We report the calculated formation energy and mean nearest-neighbour distance of 14 crystals of space group R-3m that contain arsenic. All values come from PBE runs in VASP.

```
crystal     formation energy (eV/atom)  mean nearest-neighbour distance (Å)
Ge3Sn3As8                         0.19                               2.6048
Al6As                             0.15                               2.5017
In6As                             0.13                               2.7265
Ga6As                             0.01                               2.4569
B6As                             -0.17                               1.7904
NaSn2As2                         -0.26                               2.8011
Ti2InFe4As                       -0.26                               2.4552
SrAg4As2                         -0.32                               2.7847
Cd2AsCl                          -0.35                               2.8415
MgAl2As2                         -0.36                               2.5845
K4ZnAs2                          -0.46                               2.9436
Hf2AsC                           -0.95                               2.4384
KAsO2                            -1.05                               2.3607
LiAsO2                           -1.22                               2.2086
```

Across these crystals, the mean nearest-neighbour distance does not follow the formation energy in any evident way. The formation energy spans from -1.22 eV/atom for LiAsO2 to 0.19 eV/atom for Ge3Sn3As8.